**Calculated outward shift of the neighbours, defect formation energy and maximum shift of a host atom for lanthanum vacancies**

For 8 lanthanum vacancies, the table reports the outward shift of the neighbours, defect formation energy and maximum shift of a host atom. These are calculated values: VASP 6.6.1 was used with PBEsol throughout.

| crystal | crystal structure | defect | mean outward shift of neighbours (Å) | defect formation energy (eV) | max. shift of a host atom (Å) |
|---|---|---|---|---|---|
| LaAgF4 | R-3m | La vacancy, cell of 23 atoms | 0.436 | 12.37 | 1.033 |
| LaCuSeO | P4/nmm | La vacancy, cell of 31 atoms | 0.222 | 8.63 | 0.222 |
| La4B2N5 | C2/m | La vacancy (10-fold site), cell of 32 atoms | 0.185 | 5.31 | 0.290 |
| LaP5 | P2_1/m | La vacancy, cell of 35 atoms | -0.037 | 5.12 | 0.205 |
| LaNi2B2C | I4/mmm | La vacancy, cell of 29 atoms | 0.011 | 4.82 | 0.064 |
| LaCuSb2 | P4/nmm | La vacancy, cell of 31 atoms | -0.071 | 4.40 | 0.189 |
| LaCo2B2 | I4/mmm | La vacancy, cell of 24 atoms | -0.012 | 3.99 | 0.211 |
| LaGa2 | Cmmm | La vacancy, −2.4% biaxial strain in the (11-20) plane, cell of 23 atoms | -0.050 | 1.99 | 0.384 |

Of all crystals in the table, the La vacancy in LaAgF4 has the largest outward shift of the neighbours (0.436 Å) and the La vacancy in LaCuSb2 the smallest (-0.071 Å). Crystals with a higher defect formation energy mostly have a larger outward shift of the neighbours as well, though not in every case. The La vacancy in LaP5 and the La vacancy in LaNi2B2C go against this tendency. The defect formation energy of the La vacancy in LaP5 (5.12 eV) is higher than that of the La vacancy in LaNi2B2C (4.82 eV), yet its outward shift of the neighbours (-0.037 Å) is smaller than the outward shift of the neighbours of the La vacancy in LaNi2B2C (0.011 Å). The defects are neutral, and their energies are for atoms exchanged with the pure elements.